## Calculated distance to the site's neighbours and gap between filled and empty levels of carbon-doped crystals that contain germanium

The following table contains calculated values of distance to the site's neighbours and gap between filled and empty levels for 7 carbon-doped crystals that contain germanium. The calculations were carried out in tblite with GFN1-xTB.

| crystal | crystal structure | defect | mean distance to neighbours (Å) | gap between filled and empty levels (eV) |
|---|---|---|---|---|
| SiGe | Imm2 | C-doped, −1.2% biaxial strain in the (110) plane, cell of 32 atoms | 2.030 | 0.09 |
| Si2Ge | P-3m1 | C-doped, cell of 24 atoms | 2.125 | 0.23 |
| Si4Ge5Sn | Cm | C-doped, cell of 30 atoms | 2.073 | 0.34 |
| SiGe3 | P3m1 | C-doped, cell of 32 atoms | 2.213 | 0.00 |
| Si3Ge | Cmcm | C-doped, +2.4% biaxial strain in the (010) plane, cell of 32 atoms | 2.063 | 0.08 |
| Ge | diamond | C-doped, cell of 32 atoms | 2.170 | 0.00 |
| SiGe7 | P-43m | C-doped, cell of 64 atoms | 2.179 | 0.00 |

A larger gap between filled and empty levels mostly goes with a smaller distance to the site's neighbours in this table, but not in every case. An exception to this tendency is formed by C-doped Si2Ge and C-doped Si3Ge. The gap between filled and empty levels of C-doped Si2Ge is larger (0.23 eV against 0.08 eV), yet its distance to the site's neighbours (2.125 Å) is larger than that of C-doped Si3Ge (2.063 Å). A second case of this kind is given by C-doped Si4Ge5Sn and C-doped SiGe. The gap between filled and empty levels is 0.34 eV for C-doped Si4Ge5Sn and 0.09 eV for C-doped SiGe, so it is larger for C-doped Si4Ge5Sn. The distance to the site's neighbours, however, is 2.073 Å for C-doped Si4Ge5Sn and 2.030 Å for C-doped SiGe, which means that it is larger for C-doped Si4Ge5Sn.